### Crystals of space group R3m: calculated bulk modulus, maximum zone-centre phonon frequency without LO shift and elastic constant C13

Here we present bulk modulus, maximum zone-centre phonon frequency without LO shift and elastic constant C13 for 12 crystals of space group R3m, all calculated with PET-OMAD-S in UPET.

```
crystal       bulk modulus (GPa)  max. phonon at Γ, no LO shift (cm⁻¹)  C13 (GPa)
ZrHfAl4C5                 186.42                                   783      85.22
Y2Al2GaN5                 141.61                                   782      82.18
GaInN2                    148.30                                   642      85.63
Y2ScAlN4                  185.46                                   646      87.29
TaNb2WB4                  239.48                                   680     159.96
In5Sb3As2                  45.86                                   207      28.48
TaNbVC2                   230.47                                   681     151.23
Si5Ge3Sn2                  66.93                                   461      46.15
CdSnBiP                    39.71                                   298      19.18
Ta2Nb2C3                  248.36                                   693     173.78
Mg2Zn3Te3Se2               46.40                                   312      29.76
AlGa4As5                   64.20                                   362      31.58
```

Among these crystals, Ta2Nb2C3 has the highest bulk modulus (248.36 GPa) and CdSnBiP the lowest (39.71 GPa). As a general tendency, the bulk modulus is higher in crystals whose elastic constant C13 is higher. GaInN2 and ZrHfAl4C5 go against this trend: GaInN2 has the higher elastic constant C13 of the two (85.63 GPa against 85.22 GPa), yet its bulk modulus is lower (148.30 GPa against 186.42 GPa). On average, the bulk modulus is 239.44 GPa for the 3 crystals that contain niobium and 102.77 GPa for the others.

Calculations of this kind do not show whether all of these crystals can be made, and some of them exist only on paper.